For 7 crystals of space group P2_12_12_1, the volume per atom, band gap and formation energy were calculated with r2SCAN using VASP, and the results are collected in the table below.

| crystal | volume per atom (Å³) | band gap (eV) | formation energy (eV/atom) |
|---|---|---|---|
| CsSb | 48.43 | 0.791 | -0.612 |
| LaAgSe2 | 27.76 | 1.995 | -1.491 |
| YAgSe2 | 24.92 | 1.572 | -1.435 |
| LuAgSe2 | 23.95 | 1.599 | -1.358 |
| ScAgSe2 | 22.38 | 1.077 | -1.269 |
| Ag2S | 18.27 | 0.000 | -0.106 |
| BaGeO3 | 17.07 | 4.312 | -2.522 |

There is a general tendency for the formation energy to be lower where the band gap is larger, although the pattern is not strict. One departure from the trend involves LuAgSe2 and YAgSe2. The band gap is 1.599 eV for LuAgSe2 and 1.572 eV for YAgSe2, whereas the formation energy is -1.358 eV/atom and -1.435 eV/atom respectively, so the formation energy of LuAgSe2 is higher despite its larger band gap. Along the series ScAgSe2 1.077 eV, YAgSe2 1.572 eV, LaAgSe2 1.995 eV, in which a single element is replaced by the one below it in the same group, the band gap rises at every step.